We calculated the work function and surface energy of 11 films that contain cadmium with PBEsol, using VASP 6.6.1, and collected the results in the table below.

| crystal | crystal structure | film | work function (eV) | surface energy (J/m²) |
|---|---|---|---|---|
| Li2CdAg(100) | F-43m | 9.2 Å | 3.826 | 0.829 |
| YCdPt(110) | I4mm | 7.8 Å | 3.890 | 1.009 |
| Al5Cd2(100) | I4/mmm | 5.9 Å | 4.010 | 0.790 |
| Al4Cd(10-11) | R-3m | 5.0 Å | 4.071 | 0.815 |
| Zr3Cd(111) | Cu3Au type | 10.1 Å | 4.106 | 1.696 |
| LiCdCu2(10-10) | P6_3/mmc | 11.0 Å | 4.165 | 1.324 |
| CdAg(11-20) | WC type | 10.5 Å | 4.248 | 0.888 |
| Cd2Au3(001) | C2/m | 4.7 Å | 4.315 | 0.882 |
| MnCdCoSi(110) | P4mm | 3.9 Å | 4.619 | 1.720 |
| CdSnSb2(11-20) | R3m | 6.9 Å | 4.806 | 0.419 |
| CrCdSe2(11-20) | R3m | 8.3 Å | 4.838 | 0.333 |

The work function is largest for CrCdSe2(11-20) (4.838 eV) and smallest for Li2CdAg(100) (3.826 eV). Knowing the work function of a crystal in this table says little about its surface energy.